The ionisation energy and minimum direct gap of films that contain silicon

The table below lists the ionisation energy and minimum direct gap of 8 films that contain silicon. All values were calculated with PBE in CP2K 2026.2. The crystal structures used here were relaxed beforehand with PBEsol.

```
crystal        crystal structure                               film  ionisation energy (eV)  minimum direct gap (eV)
Si4H(111)                      –   13 Å, H-capped, H at the surface                    4.75                      1.7
Si4Br(111)                     –  13 Å, H-capped, Br at the surface                    5.27                      1.5
NaSi2N3(110)              Cmc2_1                              9.5 Å                    4.46                      3.4
Si5Ge(100)                  Imm2                    7.8 Å, H-capped                    4.58                      1.2
Si2Ge3Sn(010)                 Cm                    8.1 Å, H-capped                    4.28                      1.2
SiGeN2O(100)                P2_1                             14.4 Å                    6.95                      3.2
HfSiO4(110)                F-43m                             11.7 Å                    5.44                      0.9
Si3GeC2(100)                Imm2                              9.4 Å                    5.40                      0.6
```

Knowing the minimum direct gap of a crystal in this set says little about its ionisation energy. The two ends of the ionisation energy column are SiGeN2O(100), whose value of 6.95 eV is the highest, and Si2Ge3Sn(010), whose value of 4.28 eV is the lowest.